For 7 crystals of space group R3m, we calculated the minimum optical phonon frequency, band gap, mean nearest-neighbour distance and maximum zone-centre phonon frequency without LO shift with r2SCAN, using the unnamed code. The results are given below.

```
crystal     min. optical phonon at Γ (cm⁻¹)  band gap (eV)  mean nearest-neighbour distance (Å)  max. phonon at Γ, no LO shift (cm⁻¹)
Rb4CdAsP                                 34          0.887                                3.039                                331.19
MgPbTeSe                                 57          0.871                                2.939                                201.14
CdTe                                     24          1.195                                2.839                                155.34
GaIn4AsP4                                37          0.503                                2.507                                359.92
Mg4CdSe2S3                               36          2.704                                2.481                                394.81
Al4GaAs4P                                53          1.629                                2.430                                440.88
In2O3                                    94          1.115                                2.124                                612.06
```

Crystals with a larger mean nearest-neighbour distance tend to have a lower maximum zone-centre phonon frequency without LO shift. Rb4CdAsP departs from this trend. Its mean nearest-neighbour distance is larger than that of CdTe (3.039 Å against 2.839 Å), yet its maximum zone-centre phonon frequency without LO shift is higher (331.19 cm⁻¹ against 155.34 cm⁻¹). The mean nearest-neighbour distance is largest for Rb4CdAsP (3.039 Å) and smallest for In2O3 (2.124 Å).